### Point defects in crystals that contain tin: distance to the site's neighbours and change in volume per atom

The table lists distance to the site's neighbours and change in volume per atom for 7 point defects in crystals that contain tin, all calculated with PBE+D3(BJ) in VASP 6.6.1.

```
crystal     crystal structure                                                                defect  mean distance to neighbours (Å)  change in volume (%)
Ge4Sn                    Imm2                                                              6.25% As                           2.5381                 1.310
Ti2Sn2SeS7               P3m1                                            Bi-doped, cell of 36 atoms                           2.6884                 1.170
ZrSnS4                   P2/m                                            Se-doped, cell of 24 atoms                           2.7064                 1.063
PtSn2Se2S4               P3m1                                            Bi-doped, cell of 36 atoms                           2.7534                 0.754
SnSe2                  P6_3mc    In-doped, −3% biaxial strain in the (0001) plane, cell of 24 atoms                           2.7306                −0.098
SnSeS                    P3m1  P-doped, +0.75% biaxial strain in the (0001) plane, cell of 27 atoms                           2.6013                −2.692
SnO                    P4/nmm                       25% H, −0.75% biaxial strain in the (001) plane                           2.2979                −4.804
```

Comparing the distance to the site's neighbours with the change in volume per atom row by row gives no clear pattern. With 1.310 %, Ge4Sn with 6.25% As has the largest change in volume per atom in the table, while SnO with 25% H has the smallest, −4.804 %.